A comparison of bulk modulus and Debye temperature in crystals of space group P4/mmm

This section looks at 6 crystals of space group P4/mmm. For each of them, the bulk modulus and Debye temperature were calculated with PET-OMAD-S+D3(BJ), using UPET.

```
crystal   bulk modulus (GPa)  elastic Debye temperature (K)
ScAlN2                 223.3                           1031
ScInN2                 199.5                            635
NaLiCl2                 33.0                            382
SrCaPBr                 51.6                            313
Sr2SeS                  50.6                            295
SrCaAsBr                39.1                            267
```

Of the crystals in the table, ScAlN2 has the highest Debye temperature, at 1031 K, and SrCaAsBr has the lowest Debye temperature, at 267 K. The Debye temperature and the bulk modulus seem to follow each other: in most cases, a crystal with a higher Debye temperature also has a higher bulk modulus.

An exception is NaLiCl2: its Debye temperature is higher than that of Sr2SeS (382 K against 295 K), yet its bulk modulus is lower (33.0 GPa against 50.6 GPa). A mean Debye temperature of 292 K is found for the 3 crystals that contain strontium, while the other crystals have a mean of 683 K.